Table of maximum shift of a host atom, defect formation energy and outward shift of the neighbours, point defects in crystals that contain lithium

The table lists the maximum shift of a host atom, defect formation energy and outward shift of the neighbours of 9 point defects in crystals that contain lithium. All values were calculated with PET-OMat-S+D3(BJ) in UPET 0.3.1.

| crystal | crystal structure | defect | max. shift of a host atom (Å) | defect formation energy (eV) | mean outward shift of neighbours (Å) |
|---|---|---|---|---|---|
| LiMgAs | half-Heusler | Mg-on-Li antisite, cell of 24 atoms | 0.06 | 0.90 | 0.00 |
| Li5CuSO2 | P4/mmm | S vacancy, cell of 35 atoms | 0.11 | 5.51 | 0.03 |
| LiInO2 | P4/nmm | Li-on-In antisite, +1.5% biaxial strain in the (001) plane, cell of 32 atoms | 0.12 | 2.39 | -0.02 |
| Li3Sb | P6_3/mmc | Li vacancy (9-fold site), +2.4% biaxial strain in the (0001) plane, cell of 23 atoms | 0.14 | 0.89 | -0.09 |
| LiO | P-62m | Li vacancy (site 1 of 2), cell of 35 atoms | 0.15 | 3.67 | 0.04 |
| SrLiTiH6 | F-43m | Li vacancy, cell of 35 atoms | 0.16 | 2.49 | 0.04 |
| Li2S | Immm | Li vacancy, +3.6% biaxial strain in the (110) plane, cell of 23 atoms | 0.17 | 3.28 | 0.07 |
| Li2TaNbO6 | R3 | Nb-on-Li antisite (site 1 of 2), cell of 40 atoms | 0.21 | 2.67 | -0.03 |
| LiRuBi2O6 | R3 | Bi vacancy (site 1 of 2), cell of 29 atoms | 0.68 | 4.31 | 0.24 |

Top of the range in defect formation energy: the S vacancy in Li5CuSO2, 5.51 eV. Bottom: the Li vacancy in Li3Sb, 0.89 eV. In most cases, where the outward shift of the neighbours is larger, the defect formation energy is higher. The trend fails for the Li vacancy in Li2S against the S vacancy in Li5CuSO2. Outward shift of the neighbours: 0.07 Å and 0.03 Å. Defect formation energy: 3.28 eV and 5.51 eV. The defect formation energy of the Li vacancy in Li2S is lower despite the larger outward shift of the neighbours. Mean defect formation energy: 3.71 eV for the 5 crystals that contain oxygen, 1.89 eV for the others. All defects are taken as neutral. Defect energies refer to exchange of atoms with the pure elements.